# Calculated transverse speed of sound and formation energy of crystals of space group Imma

For 17 crystals of space group Imma I calculated the transverse speed of sound and formation energy with MACE-MPA-0, running the calculations in MACE 0.3.16. The table lists the results.

```json
[
  {"crystal": "LiTaTeO6", "transverse speed of sound (km/s)": 3.838, "formation energy (eV/atom)": -1.999},
  {"crystal": "Sr3SiS", "transverse speed of sound (km/s)": 1.605, "formation energy (eV/atom)": -0.918},
  {"crystal": "Ca3GeS", "transverse speed of sound (km/s)": 2.242, "formation energy (eV/atom)": -1.073},
  {"crystal": "ZrSnSe4", "transverse speed of sound (km/s)": 1.659, "formation energy (eV/atom)": -0.797},
  {"crystal": "MgScGaO4", "transverse speed of sound (km/s)": 4.135, "formation energy (eV/atom)": -2.829},
  {"crystal": "SnSO", "transverse speed of sound (km/s)": 2.382, "formation energy (eV/atom)": -0.922},
  {"crystal": "Sr2ZrHfP4", "transverse speed of sound (km/s)": 3.074, "formation energy (eV/atom)": -1.070},
  {"crystal": "FeNi2Pt", "transverse speed of sound (km/s)": 2.899, "formation energy (eV/atom)": -0.140},
  {"crystal": "HfNbC2", "transverse speed of sound (km/s)": 4.361, "formation energy (eV/atom)": -0.809},
  {"crystal": "ScPdIr", "transverse speed of sound (km/s)": 2.099, "formation energy (eV/atom)": -0.656},
  {"crystal": "CuAgO4", "transverse speed of sound (km/s)": 1.255, "formation energy (eV/atom)": 0.009},
  {"crystal": "TiVMn", "transverse speed of sound (km/s)": 3.267, "formation energy (eV/atom)": -0.261},
  {"crystal": "MgTiPtO4", "transverse speed of sound (km/s)": 2.058, "formation energy (eV/atom)": -2.095},
  {"crystal": "Sr3SiO", "transverse speed of sound (km/s)": 2.827, "formation energy (eV/atom)": -1.376},
  {"crystal": "HfVMn", "transverse speed of sound (km/s)": 2.521, "formation energy (eV/atom)": -0.273},
  {"crystal": "AlCuIr", "transverse speed of sound (km/s)": 2.303, "formation energy (eV/atom)": -0.161},
  {"crystal": "ZrTaAl4", "transverse speed of sound (km/s)": 3.394, "formation energy (eV/atom)": -0.369}
]
```

The transverse speed of sound and the formation energy appear unrelated in this set of crystals. ScPdIr and MgTiPtO4 have nearly the same transverse speed of sound (2.099 km/s and 2.058 km/s), but clearly different formation energy: −0.656 eV/atom against −2.095 eV/atom.